# Distance to the site's neighbours, maximum gap near the Fermi level and change in volume per atom calculated for titanium-doped crystals

Using Quantum ESPRESSO 7.5 with PBEsol, we calculated the distance to the site's neighbours, maximum gap near the Fermi level and change in volume per atom of 8 titanium-doped crystals. The table summarizes the values.

| crystal | crystal structure | defect | mean distance to neighbours (Å) | max. gap near the Fermi level (eV) | change in volume (%) |
|---|---|---|---|---|---|
| Y2AlGaN4 | P2/m | Ti-doped, cell of 32 atoms | 2.151 | 0.38 | -0.49 |
| Sc3InN4 | I4/mmm | Ti-doped, cell of 32 atoms | 2.147 | 0.43 | -1.25 |
| ScGaN2 | R-3m | Ti-doped, cell of 28 atoms | 2.128 | 1.23 | -1.12 |
| HfO2 | P2_1/c | Ti-doped, cell of 24 atoms | 2.083 | 2.99 | -1.74 |
| ZrHfO4 | Cmmm | Ti-doped, cell of 24 atoms | 1.989 | 2.80 | -2.41 |
| ZrO2 | I4_1/amd | Ti-doped, cell of 30 atoms | 1.981 | 3.40 | -2.08 |
| NaLiTa2O6 | R3 | Ti-doped, cell of 40 atoms | 1.963 | 3.07 | -0.50 |
| Zr3HfO8 | Amm2 | Ti-doped, cell of 24 atoms | 1.876 | 3.54 | -1.67 |

At the upper end of the distance to the site's neighbours values is Ti-doped Y2AlGaN4, with 2.151 Å. At the lower end is Ti-doped Zr3HfO8, with 1.876 Å. In most cases, a larger distance to the site's neighbours goes together with a smaller maximum gap near the Fermi level.

One exception: Ti-doped HfO2 has a larger distance to the site's neighbours than Ti-doped ZrHfO4 (2.083 Å against 1.989 Å), while the maximum gap near the Fermi level of Ti-doped HfO2 is larger (2.99 eV against 2.80 eV). Splitting the table by whether the crystals contain oxygen gives 5 crystals with a mean distance to the site's neighbours of 1.978 Å, and a mean of 2.142 Å for the rest.